# Films that contain sulfur: ionisation energy, minimum direct gap and electron affinity

Set: 15 films that contain sulfur. Quantities: ionisation energy, minimum direct gap and electron affinity. Source: PBEsol calculations in GPAW. Relaxation of the structures preceded these runs and used r2SCAN.

| crystal | crystal structure | film | ionisation energy (eV) | minimum direct gap (eV) | electron affinity (eV) |
|---|---|---|---|---|---|
| InTlS2(100) | I4/mcm | 7.7 Å | 5.97 | 1.3 | 4.70 |
| Zn2CdS3(100) | Cmc2_1 | 17.8 Å | 6.23 | 2.0 | 4.27 |
| Mg4Se3S(11-20) | P-6m2 | 4.5 Å | 6.08 | 2.6 | 3.44 |
| SnS2(001) | Fd-3m | 7.8 Å | 5.83 | 1.0 | 4.87 |
| Ca3SeS2(11-20) | P-6m2 | 10.0 Å | 4.43 | 2.1 | 2.45 |
| NaYS2(11-20) | R-3m | 3.9 Å | 5.67 | 3.1 | 2.62 |
| Pb3Se2S(010) | Immm | 9.1 Å | 4.44 | 0.8 | 3.61 |
| Zn2BeS3(11-20) | P3m1 | 7.3 Å | 6.27 | 3.0 | 3.27 |
| YTlS2(11-20) | R-3m | 4.0 Å | 5.49 | 2.4 | 3.06 |
| ZnHgSeS(11-20) | R3m | 8.1 Å | 5.71 | 1.2 | 4.48 |
| HgGeS(11-20) | P3m1 | 10.7 Å | 5.21 | 1.2 | 4.19 |
| Cd3SeS2(010) | Imm2 | 18.8 Å | 5.84 | 1.1 | 4.77 |
| RbKS3(100) | Cmc2_1 | 11.0 Å | 4.56 | 1.3 | 3.23 |
| Hg3TeS2(11-20) | P3m1 | 6.6 Å | 5.34 | 0.8 | 4.49 |
| HgPbS2(11-20) | R3m | 6.1 Å | 5.36 | 1.5 | 4.05 |

Group 1: the 4 crystals that contain mercury, mean minimum direct gap 1.2 eV. Group 2: all others, mean minimum direct gap 1.9 eV. In most cases, where the minimum direct gap is larger, the electron affinity is smaller. InTlS2(100) goes against this. Its minimum direct gap is larger than that of Pb3Se2S(010) (1.3 eV against 0.8 eV). Yet its electron affinity is larger (4.70 eV against 3.61 eV). One more exception concerns Zn2BeS3(11-20) and Ca3SeS2(11-20). The minimum direct gap is 3.0 eV for Zn2BeS3(11-20) and 2.1 eV for Ca3SeS2(11-20), so it is larger for Zn2BeS3(11-20). The electron affinity is 3.27 eV for Zn2BeS3(11-20) and 2.45 eV for Ca3SeS2(11-20). So Zn2BeS3(11-20) has the larger electron affinity here as well.